The table lists the volume per atom and density of 13 crystals of two elements, calculated with PET-OMAD-S in UPET. We take the mean atomic mass from the formula. It is not a calculation result.

```
crystal   structure  mean atomic mass (u)  volume per atom (Å³)  density (g/cm³)
Sr3La    Cu3Au type                   100                  46.3              3.6
Rb3Bi         Fm-3m                   116                  44.3              4.4
LuBi      rock salt                   192                  29.8             10.7
RuPb2        rutile                   172                  25.6             11.1
ZrSn2          Fddd                   110                  22.1              8.2
In4Ag3       I4/mmm                   112                  21.3              8.7
NiBi      NiAs type                   134                  18.9             11.8
LiSi2     CdI2 type                    21                  17.5              2.0
SrO       rock salt                    52                  16.8              5.1
TiCu           Amm2                    56                  13.9              6.7
Nb3B2        P4/mbm                    60                  12.4              8.0
ScN         WC type                    29                  11.4              4.3
LaH3          Fm-3m                    35                  10.4              5.6
```

The density ranges from 2.0 g/cm³ for LiSi2 up to 11.8 g/cm³ for NiBi. The density and the mean atomic mass mostly increase together across the table. Nb3B2 and Rb3Bi go the other way. Nb3B2 has the higher density, 8.0 g/cm³ against 4.4 g/cm³, and still its mean atomic mass is lower, 60 u against 116 u. With a volume per atom of 44.3 Å³ against 12.4 Å³, the atoms of Rb3Bi take up more room than those of Nb3B2. This makes Rb3Bi less dense despite its heavier atoms, since density is mean atomic mass over volume per atom. Sr3La and LaH3 form another counterexample. LaH3 carries the higher density of the two, 5.6 g/cm³ to 3.6 g/cm³, yet LaH3 ends up with a lower mean atomic mass, 35 u versus 100 u. The atoms of Sr3La are heavier than those of LaH3, yet Sr3La has the lower density. Its volume per atom of 46.3 Å³ against 10.4 Å³ for LaH3 explains this, because density is mean atomic mass over volume per atom.